The table below lists the formation energy and volume per atom of 6 crystals of space group Cc that contain sulfur, calculated with PBE in VASP 6.6.1.

```
crystal    formation energy (eV/atom)  volume per atom (Å³)
Cu2SnS3                       -0.3315                20.610
GaCuSeS                       -0.5248                20.862
Au2BiSbS4                     -0.1927                33.866
Si2CSO                        -0.8420                16.083
AlCuSeS                       -0.7189                20.436
InCuSeS                       -0.4622                23.583
```

The volume per atom is largest for Au2BiSbS4 and smallest for Si2CSO, at 33.866 Å³ and 16.083 Å³ respectively. The volume per atom and the formation energy tend to rise together: where the volume per atom is larger, the formation energy is usually higher too. An exception: GaCuSeS has a larger volume per atom than Cu2SnS3 (20.862 Å³ and 20.610 Å³), but the formation energy of GaCuSeS, -0.5248 eV/atom, is lower than that of Cu2SnS3, -0.3315 eV/atom. Consider AlCuSeS 20.436 Å³, GaCuSeS 20.862 Å³, InCuSeS 23.583 Å³. Only one element is exchanged, each time for the next one down the group, and the volume per atom rises every time.